Calculated band gap, ionisation energy and electron affinity of films that contain oxygen

Using Quantum ESPRESSO at the PBEsol level, the band gap, ionisation energy and electron affinity were obtained for 15 films that contain oxygen. They are listed below. All structures were first relaxed using PBE.

| crystal | crystal structure | film | band gap (eV) | ionisation energy (eV) | electron affinity (eV) |
|---|---|---|---|---|---|
| Nb2O5(100) | C2/m | 19.4 Å | 1.442 | 5.90 | 4.462 |
| Si2Ge3O10(001) | – | 7 Å, Si at the surface | 0.562 | 7.58 | 7.022 |
| SiO2(100) | – | 8 Å, O at the surface | 5.423 | 8.01 | 2.589 |
| ScTaO4(001) | P2/c | 7.7 Å | 2.989 | 6.52 | 3.530 |
| ZrHfTi2O8(100) | I-4m2 | 10.2 Å | 2.978 | 7.08 | 4.106 |
| Hf2SO3(100) | – | 10 Å, S at the surface | 1.970 | 6.62 | 4.650 |
| ZrTiO4(100) | I-4m2 | 3.9 Å | 3.540 | 7.24 | 3.696 |
| ZrO2(001) | I4_1/amd | 13.5 Å | 3.056 | 5.98 | 2.922 |
| SiSnSeO3(100) | – | 9 Å, Se at the surface | 0.460 | 5.21 | 4.748 |
| MgO(110) | zinc blende | 8.2 Å | 2.743 | 5.49 | 2.749 |
| KAlMo2O8(10-10) | P-3m1 | 9.7 Å | 0.592 | 6.36 | 5.764 |
| Sr2SO(11-20) | R-3m | 4.0 Å | 2.378 | 4.31 | 1.936 |
| Li2O(111) | antifluorite | 16.0 Å | 2.993 | 3.98 | 0.987 |
| TiGeO4(100) | Cmmm | 16.2 Å | 1.154 | 7.52 | 6.362 |
| SiGeO4(010) | P2_12_12 | 4.7 Å | 3.683 | 7.69 | 4.009 |

Where the electron affinity is larger, the band gap is mostly smaller. SiGeO4(010) and Sr2SO(11-20) go against this: SiGeO4(010) has the larger electron affinity (4.009 eV against 1.936 eV), yet its band gap is larger (3.683 eV against 2.378 eV).